This table holds calculated maximum zone-centre phonon frequency without LO shift, shear modulus and minimum optical phonon frequency for 7 crystals of space group P4/mmm. The calculations were done in UPET at the PET-MAD-S 1.6 level.

```
crystal    max. phonon at Γ, no LO shift (cm⁻¹)  shear modulus (GPa)  min. optical phonon at Γ (cm⁻¹)
HgPbTe2                                    91.4                   18                            14.57
InAg2Au                                   143.2                   18                            69.34
InPt6Bi                                   168.5                   58                            60.01
SrCaPBr                                   218.7                   34                            74.45
TiVZn6                                    277.1                   56                           111.78
Lu6ZnSnC2                                 542.4                   70                            61.67
Y2Sc5AlN8                                 645.0                  144                          -256.52
```

There is a tendency for the shear modulus to be higher when the maximum zone-centre phonon frequency without LO shift is higher. The tendency does not hold for SrCaPBr and InPt6Bi. With 218.7 cm⁻¹ against 168.5 cm⁻¹, SrCaPBr has the higher maximum zone-centre phonon frequency without LO shift, but with 34 GPa against 58 GPa, its shear modulus is lower.

If the table shows a negative phonon frequency, that frequency is in fact imaginary. The structure is then not stable in this form. These calculations say nothing about whether all of the crystals can be made, and several of them exist only on paper.